### Computed band gaps for crystals of space group P-4m2

Below are calculated values for 12 crystals of space group P-4m2. The table gives the band gaps, computed with WC in FLEUR MaX-R8.1. All structures come from an earlier relaxation with PBEsol. The formula alone gives the mean atomic mass. No calculation was needed for it.

```
crystal,mean atomic mass (u),band gap (eV)
HfGeO4,52.5,1.018
GaInN2,53.1,0.278
V2Co2SiGe,53.4,0.575
YTaO4,55.6,2.379
HfSiC2,57.6,0.000
SiGe3,61.5,0.166
GaInP2,61.6,0.868
GaInAs2,83.6,0.000
GaAlSb2,85.1,0.380
GaInSb2,107.0,0.000
La2AgAuSb4,133.7,0.000
GaInBi2,150.6,0.000
```

The series GaInN2 0.278 eV, GaInP2 0.868 eV, GaInAs2 0.000 eV, GaInSb2 0.000 eV, GaInBi2 0.000 eV replaces one element by the next one down its group. The band gap neither rises nor falls all the way. Crystals with a larger band gap mostly have a lower mean atomic mass. GaAlSb2 and HfSiC2 go against this. GaAlSb2 has a larger band gap (0.380 eV against 0.000 eV), yet its mean atomic mass is higher (85.1 u against 57.6 u).